# Mean nearest-neighbour distance and band gap across crystals of space group Fd-3m that contain gallium

We now look at 6 crystals of space group Fd-3m that contain gallium. Their mean nearest-neighbour distance and band gap, as given below, come from PBEsol calculations carried out in VASP.

```
crystal  mean nearest-neighbour distance (Å)  band gap (eV)
LiGa                                    2.66          0.000
GaInAs2                                 2.70          0.000
Ga3O4                                   2.02          0.000
ScGaN2                                  2.16          1.285
RbGaO2                                  2.22          2.577
CsGaO2                                  2.23          3.027
```

In this table, the band gap and the mean nearest-neighbour distance show no clear relation to each other. Averaged over the 3 crystals that contain oxygen, the band gap is 1.868 eV, compared with 0.428 eV for the remaining crystals.